Table of lattice parameter a and density of states near the Fermi level for crystals of space group Pm-3n

Here are 8 crystals of space group Pm-3n. For each one we give the lattice parameter a and density of states near the Fermi level, calculated with PBE in GPAW.

| crystal | a (Å) | DOS within 0.2 eV of the Fermi level (states/eV per atom) |
|---|---|---|
| W | 5.0771 | 0.301 |
| Na | 6.6890 | 0.466 |
| Mo3Ge | 4.9566 | 0.544 |
| V3Ir | 4.7892 | 0.676 |
| Nb3Rh | 5.1595 | 0.772 |
| TiMo3 | 5.0397 | 0.981 |
| V3Ni | 4.6771 | 1.413 |
| Ti3Sb | 5.2137 | 1.705 |

There is no clear link between the density of states near the Fermi level and the lattice parameter a here. Of all crystals here, Na has the largest lattice parameter a: 6.6890 Å. V3Ni has the smallest lattice parameter a: 4.6771 Å.